For 17 crystals that contain cobalt, the table gives the degree of spin polarisation near the Fermi level and mean nearest-neighbour distance obtained from PBEsol calculations in VASP 6.6.1.

```
crystal,degree of spin polarisation (%),mean nearest-neighbour distance (Å)
Fe2CoPt5 (I4/mmm),40.0,2.69
TaCo2Sn (Heusler),64.5,2.63
FeCoPt2 (Heusler),82.1,2.59
Co3PdPt3 (R3),53.0,2.59
Al3CoPtRu (P4mm),5.3,2.52
Fe2Co3Ag3 (P4mm),54.9,2.50
MnCoNi5Au (Pmmm),27.7,2.48
MnCo2Ni4Ru (Pmm2),6.5,2.47
Co2Ru (P-3m1),23.3,2.47
VCo3 (I4/mmm),21.1,2.46
CoNi2 (CdI2 type),73.5,2.44
ErMnCoSi2 (I-4m2),83.0,2.43
Fe2Co5Ni2Si (P4/mmm),55.2,2.38
MnCoS2 (P-3m1),12.0,2.29
Co3Sn2IN (R3m),19.8,2.11
CoNi3B2 (Fmm2),14.9,2.10
Nd2FeCoO6 (P4/mmm),55.8,2.02
```

Among these crystals, ErMnCoSi2 has the highest degree of spin polarisation near the Fermi level, at 83.0 %, while Al3CoPtRu has the lowest, at 5.3 %. No clear link between the degree of spin polarisation near the Fermi level and the mean nearest-neighbour distance appears among these crystals. The 3 crystals that contain ruthenium have a mean degree of spin polarisation near the Fermi level of 11.7 %, the others one of 47.0 %.